**Calculated values of density and mean nearest-neighbour distance: crystals that contain antimony**

The following values of density and mean nearest-neighbour distance for 14 crystals that contain antimony are calculated, not measured. The calculations used PBE+D3(BJ) as implemented in Quantum ESPRESSO. Unlike the other columns, the mean atomic mass is fixed by the formula and was not calculated.

```json
[
  {"crystal": "AuSb2", "structure": "fluorite", "density (g/cm³)": 9.4, "mean nearest-neighbour distance (Å)": 2.9379, "mean atomic mass (u)": 147},
  {"crystal": "AuSbSe2", "structure": "P4mm", "density (g/cm³)": 8.2, "mean nearest-neighbour distance (Å)": 2.6440, "mean atomic mass (u)": 119},
  {"crystal": "BiSbTe", "structure": "P3m1", "density (g/cm³)": 7.9, "mean nearest-neighbour distance (Å)": 3.0377, "mean atomic mass (u)": 153},
  {"crystal": "Bi2Sb2Te5S", "structure": "C2/m", "density (g/cm³)": 7.1, "mean nearest-neighbour distance (Å)": 3.0098, "mean atomic mass (u)": 133},
  {"crystal": "BiSbSe3", "structure": "Cm", "density (g/cm³)": 7.1, "mean nearest-neighbour distance (Å)": 2.7238, "mean atomic mass (u)": 114},
  {"crystal": "BiSb", "structure": "wurtzite", "density (g/cm³)": 6.8, "mean nearest-neighbour distance (Å)": 2.9735, "mean atomic mass (u)": 165},
  {"crystal": "Bi2Sb2TeSe4S", "structure": "Cm", "density (g/cm³)": 6.8, "mean nearest-neighbour distance (Å)": 2.8609, "mean atomic mass (u)": 114},
  {"crystal": "InSbTe3", "structure": "R3m", "density (g/cm³)": 6.7, "mean nearest-neighbour distance (Å)": 2.9850, "mean atomic mass (u)": 124},
  {"crystal": "InSb3Te6", "structure": "Cm", "density (g/cm³)": 6.7, "mean nearest-neighbour distance (Å)": 3.0031, "mean atomic mass (u)": 125},
  {"crystal": "InSb3Te3Se3", "structure": "Cm", "density (g/cm³)": 6.4, "mean nearest-neighbour distance (Å)": 2.8588, "mean atomic mass (u)": 110},
  {"crystal": "SbBrO", "structure": "P4/nmm", "density (g/cm³)": 6.1, "mean nearest-neighbour distance (Å)": 2.5492, "mean atomic mass (u)": 73},
  {"crystal": "AlBSb2", "structure": "P-3m1", "density (g/cm³)": 5.3, "mean nearest-neighbour distance (Å)": 2.2869, "mean atomic mass (u)": 70},
  {"crystal": "B5SbN6", "structure": "P-6m2", "density (g/cm³)": 3.3, "mean nearest-neighbour distance (Å)": 1.6473, "mean atomic mass (u)": 22},
  {"crystal": "B7SbN8", "structure": "Pmm2", "density (g/cm³)": 3.2, "mean nearest-neighbour distance (Å)": 1.5081, "mean atomic mass (u)": 19}
]
```

Crystals with a higher mean atomic mass generally have a larger mean nearest-neighbour distance as well, though not without exception. The tendency does not hold for BiSb and Bi2Sb2Te5S. Although BiSb has a higher mean atomic mass (165 u, against 133 u for Bi2Sb2Te5S), its mean nearest-neighbour distance of 2.9735 Å is smaller than the 3.0098 Å of Bi2Sb2Te5S. Of the crystals listed, BiSbTe has the largest mean nearest-neighbour distance (3.0377 Å) and B7SbN8 the smallest (1.5081 Å).